### Results for crystals with the wurtzite structure: minimum direct gaps

We calculated the minimum direct gaps of 9 crystals with the wurtzite structure with PBE, using Elk. The results are collected in the table. The crystal structures had been relaxed with PBEsol before these calculations. The mean atomic mass column needs no calculation, since it follows from the formula alone.

| crystal | mean atomic mass (u) | minimum direct gap (eV) |
|---|---|---|
| BN | 12.4 | 8.309 |
| MgO | 20.2 | 3.502 |
| MgS | 28.2 | 3.473 |
| BP | 20.9 | 2.747 |
| MgSe | 51.6 | 2.664 |
| AlP | 29.0 | 2.410 |
| ZnS | 48.7 | 2.290 |
| BAs | 42.9 | 2.178 |
| ZnO | 40.7 | 0.815 |

The largest minimum direct gap in the table belongs to BN, at 8.309 eV. The smallest belongs to ZnO, at 0.815 eV. As a rule, the mean atomic mass is lower where the minimum direct gap is larger, though the rule is not strict. Compare MgSe with ZnO. The minimum direct gap of MgSe is larger (2.664 eV against 0.815 eV), while its mean atomic mass is higher (51.6 u against 40.7 u), contrary to the tendency. The 3 crystals that contain boron have a mean minimum direct gap of 4.411 eV. For the others, the mean is 2.526 eV. Going down a group in the series MgO 3.502 eV, MgS 3.473 eV, MgSe 2.664 eV, the minimum direct gap decreases at every step.